The table below holds the gap between filled and empty levels and maximum atomic spin moment for 7 oxygen interstitials in crystals that contain oxygen. All values are computed with PBE in CP2K. I took the crystal structures as relaxed with PBEsol and did not relax them again.

| crystal | crystal structure | defect | gap between filled and empty levels (eV) | max. spin moment of an atom (μB) |
|---|---|---|---|---|
| Ba3ZrTi2O9 | P-3m1 | O interstitial, cell of 31 atoms | 1.371 | 1.3 |
| MnP2O6 | P-31m | O interstitial, cell of 28 atoms | 2.386 | 4.9 |
| TiSnPb2O6 | I4mm | O interstitial, cell of 31 atoms | 0.363 | 1.2 |
| K2TaNbO6 | P4/mmm | O interstitial, cell of 31 atoms | 0.466 | 1.4 |
| Sr2MnO4 | I4/mmm | O interstitial, cell of 29 atoms | 0.499 | 2.6 |
| NaCrO2 | C2/m | O interstitial, cell of 33 atoms | 1.862 | 2.9 |
| Fe2TeSO8F2 | C2 | O interstitial, cell of 29 atoms | 0.805 | 4.1 |

On the whole, a larger gap between filled and empty levels goes with a larger maximum atomic spin moment in this table. The O interstitial in Ba3ZrTi2O9 has a larger gap between filled and empty levels than the O interstitial in Sr2MnO4 (1.371 eV against 0.499 eV), yet its maximum atomic spin moment is smaller (1.3 μB against 2.6 μB). The maximum atomic spin moment is largest for the O interstitial in MnP2O6, at 4.9 μB, and smallest for the O interstitial in TiSnPb2O6, at 1.2 μB.